We calculated the volume per atom, maximum zone-centre phonon frequency without LO shift and elastic constant C33 of 8 crystals that contain zinc with PET-OMat-S. The runs were done in UPET. The table shows the results.

\begin{tabular}{lrrrr}
\hline
crystal & structure & volume per atom (Å³) & max. phonon at Γ, no LO shift (cm⁻¹) & C33 (GPa) \\
\hline
Zr4ZnAlC2 & P-6m2 & 17.30 & 557.12 & 171.72 \\
Ti2ZnPd & P4mm & 15.68 & 290.22 & 154.89 \\
Zn3CdO4 & P-4m2 & 13.43 & 500.92 & 143.18 \\
ThZn2 & P6/mmm & 21.67 & 183.35 & 84.55 \\
Zn5Cd2Te6S & R3m & 30.02 & 288.17 & 81.92 \\
ZnPbSeS & R3m & 26.65 & 294.92 & 72.28 \\
Zn3HgSe4 & P-4m2 & 25.28 & 216.37 & 72.12 \\
MgZn2SbP & P4mm & 22.41 & 222.13 & 62.78 \\
\hline
\end{tabular}

The elastic constant C33 and the volume per atom tend to move in opposite directions. A higher elastic constant C33 mostly goes with a smaller volume per atom. The tendency does not hold for Zn5Cd2Te6S and MgZn2SbP. The elastic constant C33 of Zn5Cd2Te6S is higher (81.92 GPa, against 62.78 GPa for MgZn2SbP). Its volume per atom is larger (30.02 Å³, against 22.41 Å³). Compare also Zr4ZnAlC2 with Zn3CdO4. Zr4ZnAlC2 has the higher elastic constant C33 of the two (171.72 GPa and 143.18 GPa). Even so, the volume per atom of Zr4ZnAlC2 is larger: 17.30 Å³, against 13.43 Å³ for Zn3CdO4.